### Volumes per atom of crystals that contain nitrogen

I calculated the volumes per atom of 15 crystals that contain nitrogen with GFN1-xTB, using tblite, and collect the results in the table below. The mean atomic mass is given for reference and comes from the chemical formula, not from any calculation.

```
crystal            mean atomic mass (u)  volume per atom (Å³)
B7SbN8 (Imm2)                     19.34                  10.5
GaB3PN3 (Pmm2)                    21.89                  12.0
Ga4SbN3 (P3m1)                    55.33                  16.0
AlGa3As3N (Pmm2)                  59.37                  20.1
YGa4InN6 (Cm)                     47.22                  12.6
Ti5MoN6 (C2/m)                    34.94                   9.1
B8AsN7 (Fmm2)                     16.22                   9.8
Ti3CN2 (Cmmm)                     30.60                   9.4
Al4In2As5N (P3m1)                 60.52                  21.2
Ga5As4N (R3m)                     66.23                  21.7
B7P2N5 (I-4m2)                    14.83                   7.5
In4AsN3 (P-43m)                   72.03                  19.4
ZrSi5N8 (I-4)                     24.55                  11.0
B2PN (P-6m2)                      16.65                  13.0
ScIn6BN8 (P-42m)                  53.55                  14.0
```

I find the largest volume per atom for Ga5As4N (21.7 Å³) and the smallest volume per atom for B7P2N5 (7.5 Å³). On the whole, the mean atomic mass rises with the volume per atom: where the volume per atom is larger, the mean atomic mass is mostly higher too. This does not hold for B2PN and Ti5MoN6. Although B2PN has the larger volume per atom (13.0 Å³ against 9.1 Å³), its mean atomic mass (16.65 u) is lower than that of Ti5MoN6 (34.94 u). Calculations of this kind do not show whether all of these crystals can be made, and some of them exist only on paper.